## Calculated formation energies of crystals of two elements

For this entry we calculated the formation energies of 12 crystals of two elements, using PBE+D4 as implemented in the unnamed code. The mean atomic mass column is taken from the formula, not from any of the runs.

\begin{tabular}{lrr}
\hline
crystal & formation energy (eV/atom) & mean atomic mass (u) \\
\hline
IrAl (CsCl type) & -0.963 & 109.60 \\
TiCo (CsCl type) & -0.376 & 53.40 \\
CoGe (C2/m) & -0.274 & 65.78 \\
RhAl (CsCl type) & -1.108 & 64.95 \\
Sr2Sb (I4/mmm) & -0.808 & 99.00 \\
PbS (zinc blende) & -0.340 & 119.63 \\
LiCl (CsCl type) & -1.666 & 21.20 \\
AlH3 (R-3c) & -0.019 & 7.50 \\
Ta2Si (I4/mcm) & -0.604 & 129.99 \\
Mo3Ge (Pm-3n) & -0.195 & 90.12 \\
CsH (Pm-3m) & -0.275 & 66.96 \\
PbSe (Cmcm) & -0.521 & 143.09 \\
\hline
\end{tabular}

No crystal in the table has a formation energy above that of AlH3 (-0.019 eV/atom) or below that of LiCl (-1.666 eV/atom). Do not look for a trend between the formation energy and the mean atomic mass here, because the table does not show one.